Computed lattice parameter c, maximum zone-centre phonon frequency without LO shift, minimum optical phonon frequency and minimum direct gap for crystals of space group Pnnm

For 7 crystals of space group Pnnm, I ran PBE calculations in the unnamed code and collected the lattice parameter c, maximum zone-centre phonon frequency without LO shift, minimum optical phonon frequency and minimum direct gap in the table below.

| crystal | c (Å) | max. phonon at Γ, no LO shift (cm⁻¹) | min. optical phonon at Γ (cm⁻¹) | minimum direct gap (eV) |
|---|---|---|---|---|
| La4Te3N2 | 4.216 | 474.4 | 29 | 0.7 |
| La4Se3N2 | 4.127 | 492.4 | 34 | 1.5 |
| La4S3N2 | 4.082 | 502.1 | 37 | 1.7 |
| La4N2O3 | 3.703 | 563.7 | 12 | 2.3 |
| RuAs2 | 3.010 | 292.6 | 126 | 0.8 |
| OsP2 | 2.947 | 521.9 | 152 | 1.1 |
| RuP2 | 2.900 | 492.8 | 188 | 1.0 |

There is a tendency for the minimum direct gap to be larger where the maximum zone-centre phonon frequency without LO shift is higher. An exception to this is La4Te3N2 compared with RuAs2. Its maximum zone-centre phonon frequency without LO shift is higher (474.4 cm⁻¹ against 292.6 cm⁻¹), and still its minimum direct gap (0.7 eV) is smaller than that of RuAs2 (0.8 eV).